Calculated band gap and effective electron mass of crystals of two elements

The table lists the band gap and effective electron mass of 6 crystals of two elements, as calculated at the PBE level with SIESTA. The calculations were based on structures relaxed in advance with PBEsol.

| crystal | band gap (eV) | electron mass (mₑ) |
|---|---|---|
| Al2S3 (R-3c) | 2.459 | 0.46 |
| ZrS2 (Pca2_1) | 0.849 | 0.82 |
| Ge3N4 (Fd-3m) | 2.175 | 0.40 |
| ZnS (P3m1) | 2.554 | 0.18 |
| Mg3P2 (Pn-3m) | 1.062 | 0.30 |
| HfS2 (Pca2_1) | 1.062 | 0.80 |

Where the effective electron mass is larger, the band gap is mostly smaller. A departure from this tendency is seen for Al2S3 and Mg3P2. Although the effective electron mass of Al2S3 (0.46 mₑ) is larger than that of Mg3P2 (0.30 mₑ), its band gap is larger, at 2.459 eV against 1.062 eV. Of all entries, ZnS has the largest band gap and ZrS2 the smallest, with 2.554 eV and 0.849 eV respectively.